Values of shear modulus and density are given for 16 crystals of space group Cm. They were obtained from PET-MAD-S 1.6 calculations run in UPET.

| crystal | shear modulus (GPa) | density (g/cm³) |
|---|---|---|
| K8Sb5P | 10.0 | 2.95 |
| NaLi2Sc3N3Cl3 | 43.1 | 2.99 |
| Al8As5P3 | 42.3 | 3.22 |
| Al6GaInAs2P6 | 42.7 | 3.27 |
| Si2Ge | 50.6 | 3.40 |
| Al3Ga2SbP4 | 42.4 | 3.53 |
| AlGa2P2N | 64.2 | 3.99 |
| Al3Ga3P2N4 | 76.7 | 4.19 |
| Ga5SbAs2P2 | 41.7 | 4.97 |
| Y3Sc3AlN7 | 119.1 | 5.00 |
| Ga3SbAsP | 39.3 | 5.10 |
| Zn4TeSe3 | 27.3 | 5.37 |
| In4Sb3P | 22.1 | 5.48 |
| Cd2HgSeS2 | 14.1 | 5.88 |
| Zr3HfTiN5 | 134.2 | 8.17 |
| Ta2Nb2CN3 | 130.6 | 11.39 |

Sorting by density does not bring the values of shear modulus into any recognizable order.